Here are the calculated ionisation energy, surface energy, electron affinity and mean nearest-neighbour distance for 9 films that contain tin, obtained with PBE in VASP.

| crystal | crystal structure | film | ionisation energy (eV) | surface energy (J/m²) | electron affinity (eV) | mean nearest-neighbour distance (Å) |
|---|---|---|---|---|---|---|
| MgSnN2(11-20) | P3m1 | 6.9 Å | 5.145 | 1.3 | 4.72 | 2.02 |
| SrSnO3(001) | Pnma | 8.7 Å | 5.844 | 1.1 | 4.70 | 2.14 |
| HfSn3O8(010) | Cmmm | 6.9 Å | 7.604 | 0.9 | 5.93 | 2.02 |
| ZnAg2SnO4(010) | C2/m | 6.4 Å | 5.430 | 0.7 | 4.97 | 2.03 |
| MgSnO2(100) | P4/nmm | 6.2 Å | 5.500 | 0.6 | 3.56 | 2.02 |
| Sn3Te2Se(11-20) | P-3m1 | 8.9 Å | 4.577 | 0.2 | 3.94 | 2.90 |
| Ge2Sn2Te3Se(010) | Cm | 8.6 Å | 4.615 | 0.2 | 3.99 | 2.78 |
| HfSnS4(110) | I4_1/a | 8.8 Å | 5.997 | 0.2 | 5.00 | 2.44 |
| SnPb4Te4Se(100) | Imm2 | 9.1 Å | 4.513 | 0.2 | 3.84 | 3.00 |

On the whole, the mean nearest-neighbour distance is smaller where the surface energy is higher. SrSnO3(001) and MgSnO2(100) go against this. The surface energy of SrSnO3(001) is higher (1.1 J/m² against 0.6 J/m²), but its mean nearest-neighbour distance is larger (2.14 Å against 2.02 Å).